Table of formation energy and mean nearest-neighbour distance for crystals of space group P-3m1

The table lists the calculated formation energy and mean nearest-neighbour distance of 9 crystals of space group P-3m1, obtained with SevenNet-0 in SevenNet 0.13.0. The column of mean atomic mass comes from the formula, not from the calculations.

| crystal | formation energy (eV/atom) | mean atomic mass (u) | mean nearest-neighbour distance (Å) |
|---|---|---|---|
| Ag3Bi2SbS6 | −0.2062 | 87.97 | 2.805 |
| Al3Ag | −0.0251 | 47.20 | 2.801 |
| AlCo3 | −0.0954 | 50.95 | 2.478 |
| HfMoC2 | −0.3213 | 74.62 | 2.260 |
| ZrSn2Pb3O9 | −1.7576 | 72.95 | 2.218 |
| Hf2N2O | −2.1392 | 80.20 | 2.164 |
| Sc2O3 | −3.4657 | 27.58 | 2.114 |
| ScInCu2O4 | −1.7906 | 43.86 | 1.928 |
| ZrSiO4 | −2.8190 | 30.55 | 1.760 |

- As a tendency, a larger mean nearest-neighbour distance is found together with a higher formation energy.
- Compared with Ag3Bi2SbS6, Al3Ag has the higher formation energy (−0.0251 eV/atom against −0.2062 eV/atom), yet its mean nearest-neighbour distance is smaller, at 2.801 Å against 2.805 Å.
- The mean nearest-neighbour distance is largest for Ag3Bi2SbS6 (2.805 Å) and smallest for ZrSiO4 (1.760 Å).